Formation energy and density of crystals that contain gallium

Calculated values of the formation energy and density for 19 crystals that contain gallium are collected in the table. The calculations used PBEsol in SIESTA.

| crystal | structure | formation energy (eV/atom) | density (g/cm³) |
|---|---|---|---|
| ZnGa4Au | Pmn2_1 | -0.0907 | 8.64 |
| LiGaTe2 | R-3m | -0.4848 | 5.71 |
| Nb2GaC | P6_3/mmc | -0.6301 | 7.79 |
| AlGa3In2As6 | C2 | -0.2913 | 5.10 |
| BaGaSn4 | P3m1 | -0.3617 | 6.65 |
| GaAuTe2 | I4/mcm | 0.1215 | 9.34 |
| Ga2O3 | C2/m | -1.9413 | 5.83 |
| GaAgSe2 | I-42d | -0.3911 | 5.58 |
| ZnGa2O4 | spinel | -1.8897 | 6.08 |
| GaAlP2 | R3m | -0.4815 | 3.20 |
| AlGaAsP | Cm | -0.4281 | 3.86 |
| KGa2In | Heusler | 0.0228 | 5.12 |
| Al2GaInO6 | R3 | -2.4173 | 5.59 |
| GaAlN2 | P3m1 | -1.1894 | 4.70 |
| Ga4AgAu | Pmn2_1 | -0.0569 | 9.06 |
| ScGaN2 | P4/mmm | -1.2580 | 5.63 |
| GaB3As4 | R3m | 0.0398 | 5.21 |
| AlGa3As3P | Pm | -0.3746 | 4.55 |
| Al3GaTe2S4 | Cm | -0.8221 | 3.54 |

Looking at the density column, the highest value belongs to GaAuTe2 (9.34 g/cm³) and the lowest to GaAlP2 (3.20 g/cm³). No clear connection between formation energy and density appears among the crystals listed. Splitting the table, the 3 crystals that contain gold give a mean density of 9.01 g/cm³ and the remaining ones 5.26 g/cm³. With almost equal formation energy, -0.4848 eV/atom for LiGaTe2 and -0.4815 eV/atom for GaAlP2, the two crystals still differ clearly in density, 5.71 g/cm³ against 3.20 g/cm³.